Volume per atom and density of crystals of space group C2/m

I calculated the volume per atom and density of 13 crystals of space group C2/m with r2SCAN, using the unnamed plane-wave code, and the table lists the results. The mean atomic mass in the table is not a result of the calculations. It follows directly from the formula.

| crystal | volume per atom (Å³) | mean atomic mass (u) | density (g/cm³) |
|---|---|---|---|
| CsLuAg8Sb4 | 23.7 | 118 | 8.289 |
| Hf2TiNbO8 | 12.0 | 52 | 7.226 |
| K2WO4 | 18.3 | 47 | 4.236 |
| Ni2BC | 8.1 | 35 | 7.186 |
| TiTa4Mo | 17.4 | 145 | 13.785 |
| TiVSi4 | 13.5 | 35 | 4.333 |
| Ti6C5 | 11.1 | 32 | 4.721 |
| Na7Ag2P3 | 36.7 | 39 | 1.771 |
| HfMoO5 | 14.3 | 51 | 5.870 |
| Mg5Sn2O7 | 12.4 | 34 | 4.499 |
| Ti4Mo3N7 | 9.8 | 41 | 7.023 |
| Cr5W2 | 12.8 | 90 | 11.624 |
| Mg4NiO5 | 9.2 | 24 | 4.244 |

The density ranges from 1.771 g/cm³ for Na7Ag2P3 to 13.785 g/cm³ for TiTa4Mo. I see a general tendency for the mean atomic mass to be higher in crystals whose density is higher.

The mean atomic mass of Ti6C5 is lower than that of K2WO4 (32 u against 47 u), even though Ti6C5 has the higher density (4.721 g/cm³ against 4.236 g/cm³). I attribute the lower density of K2WO4 entirely to volume. Its atoms take up 18.3 Å³ each, while those of Ti6C5 take up 11.1 Å³, so K2WO4 is less dense despite its heavier atoms. A mean density of 8.893 g/cm³ for the 3 crystals that contain molybdenum stands against a mean of 5.813 g/cm³ for all others.